Crystals with the half-Heusler structure: mean nearest-neighbour distance and Debye temperature

Listed below are 10 crystals with the half-Heusler structure with their mean nearest-neighbour distance and Debye temperature, as computed with PBEsol in the unnamed code.

| crystal | mean nearest-neighbour distance (Å) | elastic Debye temperature (K) |
|---|---|---|
| LiGaAu | 2.60 | 94.04 |
| InCuAg | 2.63 | 167.77 |
| VFeBi | 2.54 | 219.64 |
| ThPdSn | 2.91 | 239.42 |
| ScPdSb | 2.72 | 320.23 |
| PtRhSi | 2.43 | 358.44 |
| VFeSb | 2.48 | 376.71 |
| TaNiSi | 2.43 | 382.24 |
| NbNiSi | 2.43 | 460.96 |
| VNiSi | 2.35 | 526.39 |

VNiSi has the highest Debye temperature in the table, 526.39 K. The lowest value, 94.04 K, belongs to LiGaAu. In general, the mean nearest-neighbour distance is smaller where the Debye temperature is higher. Although ThPdSn has a higher Debye temperature than LiGaAu (239.42 K and 94.04 K), its mean nearest-neighbour distance of 2.91 Å is larger than the 2.60 Å of LiGaAu. In addition, ScPdSb has a higher Debye temperature than VFeBi (320.23 K and 219.64 K, respectively) but a larger mean nearest-neighbour distance (2.72 Å and 2.54 Å, respectively), which constitutes a further exception. Averaged over the 3 crystals that contain nickel, the Debye temperature is 456.53 K. Over the other crystals it is 253.75 K.